Crystals of space group R3 that contain oxygen: minimum direct gap and effective electron mass

The table lists the minimum direct gap and effective electron mass of 8 crystals of space group R3 that contain oxygen, calculated with PBE in FLEUR. Structures used here come from an earlier relaxation with PBEsol. No calculation is needed for the mean atomic mass, which follows from the formula.

| crystal | minimum direct gap (eV) | electron mass (mₑ) | mean atomic mass (u) |
|---|---|---|---|
| AlGaIn2O6 | 2.41 | 0.232 | 42.2 |
| YGa2InO6 | 2.74 | 0.271 | 43.9 |
| AlGa2InO6 | 2.92 | 0.254 | 37.7 |
| ScGa2InO6 | 3.06 | 0.295 | 39.5 |
| Sc3BiO6 | 3.09 | 1.306 | 44.0 |
| Al2GaInO6 | 3.17 | 0.312 | 33.5 |
| Li2ZrMoO6 | 3.20 | 2.806 | 29.7 |
| ScAlGa2O6 | 4.26 | 0.382 | 30.7 |

At 2.806 mₑ, the effective electron mass of Li2ZrMoO6 is the largest in the table. The smallest is that of AlGaIn2O6, at 0.232 mₑ. The effective electron mass and the minimum direct gap tend to rise together: a larger effective electron mass usually goes with a larger minimum direct gap.

Compare YGa2InO6 and AlGa2InO6: the effective electron mass is 0.271 mₑ for YGa2InO6 and 0.254 mₑ for AlGa2InO6, while the minimum direct gap is 2.74 eV and 2.92 eV. So the crystal with the larger effective electron mass here has the smaller minimum direct gap. Splitting the table gives a mean effective electron mass of 0.273 mₑ for the 5 crystals that contain indium and 1.498 mₑ for all others.